### Computed formation energy, c-axis product of resistivity and mean free path and electron mean free path at 300 K for crystals that contain silicon

Listed below are formation energy, c-axis product of resistivity and mean free path and electron mean free path at 300 K of 7 crystals that contain silicon. Every value was calculated with PBEsol using the unnamed plane-wave code.

| crystal | structure | formation energy (eV/atom) | c-axis product of resistivity and mean free path (×10⁻¹⁶ Ω m²) | electron mean free path at 300 K (nm) |
|---|---|---|---|---|
| Hf2TiSi3 | P-3m1 | -0.564 | 33.1 | 25.3 |
| ZrNbSi2 | R-3m | -0.516 | 20.5 | 3.1 |
| SrAlSi | P-6m2 | -0.419 | 24.8 | 4.1 |
| TaSiGe | I4mm | -0.373 | 16.0 | 13.7 |
| BaSi2 | R-3m | -0.280 | 25.4 | 3.7 |
| WMoSiC | P3m1 | -0.117 | 11.2 | 8.0 |
| W2SiGe | P-6m2 | -0.002 | 13.7 | 14.9 |

Comparing the formation energy with the electron mean free path at 300 K row by row gives no clear pattern. Looking at the electron mean free path at 300 K alone, the range runs from 3.1 nm for ZrNbSi2 to 25.3 nm for Hf2TiSi3.